## Table: minimum direct gap, density and volume per atom for crystals of four elements

This page gives calculated minimum direct gap, density and volume per atom for 11 crystals of four elements. The calculations were done in SIESTA at the RPBE level. Unlike the other columns, the mean atomic mass needs no calculation beyond the formula. These results don't settle whether each crystal can be made. Some of them have only ever existed on paper.

```
crystal,minimum direct gap (eV),density (g/cm³),volume per atom (Å³),mean atomic mass (u)
Zr4Co4Sb3As (P-43m),1.286,7.6,18.8,86.74
ZrTiPb2O6 (P4mm),2.830,7.2,15.0,64.95
CdPbTeSe (R3m),0.866,7.1,30.7,131.55
AlGaInN3 (Imm2),1.005,6.5,10.8,42.26
Y2ScInN4 (P2/m),0.856,5.9,13.9,49.20
Ba2ZrTiO6 (P4/mmm),2.224,5.9,14.4,50.97
Ba3ZrTi2O9 (Cmmm),2.117,5.8,14.1,49.53
Ba2SrZr3O9 (P-3m1),3.305,5.6,15.3,52.00
Ba2SrTi3O9 (P3m1),2.793,5.3,13.6,43.32
BaSrTi2O6 (P4mm),2.444,5.2,13.3,41.67
MgZn3GeO6 (R3m),0.316,4.9,12.0,35.37
```

On the whole, the density and the mean atomic mass go up together: a higher density tends to come with a higher mean atomic mass. AlGaInN3 and Ba2SrZr3O9 go the other way. Although the density of AlGaInN3 (6.5 g/cm³) is higher than that of Ba2SrZr3O9 (5.6 g/cm³), the mean atomic mass of AlGaInN3 (42.26 u) is lower than that of Ba2SrZr3O9 (52.00 u). Ba2SrZr3O9 is the less dense of the two even though its atoms are heavier. The reason is that they take up more room, with a volume per atom of 15.3 Å³ against 10.8 Å³ for AlGaInN3. Zr4Co4Sb3As comes out with the highest density, at 7.6 g/cm³, while MgZn3GeO6 has the lowest density, at 4.9 g/cm³.